## Overview of band gaps in crystals that contain gallium

Values of band gaps were calculated for 14 crystals that contain gallium using PBE in GPAW and are tabulated here. Before the present calculations, each structure was relaxed with PBEsol. Unlike the other columns, the mean atomic mass follows from the formula alone.

| crystal | mean atomic mass (u) | band gap (eV) |
|---|---|---|
| GaIn2S3 (P-3m1) | 65.92 | 0.0 |
| MgGa6Fe6 (P6/mmm) | 59.82 | 0.0 |
| TaMnGa2 (Cmmm) | 93.83 | 0.0 |
| Ga4NiCu4Pd (P4mm) | 69.82 | 0.0 |
| LuScGaN3 (I4mm) | 55.28 | 0.3 |
| Al2GaInSb4 (P1) | 90.69 | 0.5 |
| Al2GaSb2As (Imm2) | 73.69 | 0.6 |
| Sc2GaN3 (Immm) | 33.61 | 0.9 |
| Y2Ga3InN6 (P31m) | 48.82 | 1.0 |
| Ga2In2SeS3 (Pm) | 68.03 | 1.2 |
| Al2Ga3InP6 (P-4m2) | 46.98 | 1.4 |
| ScGaIn6O12 (R3) | 49.78 | 1.8 |
| Al7GaN8 (P4/mmm) | 23.17 | 2.8 |
| K3GaO3 (C2/m) | 33.57 | 2.9 |

The mean atomic mass mostly decreases as the band gap increases, with some exceptions. Al2GaSb2As is an exception to this: its band gap is larger than that of MgGa6Fe6 (0.6 eV against 0.0 eV), yet its mean atomic mass is higher (73.69 u against 59.82 u).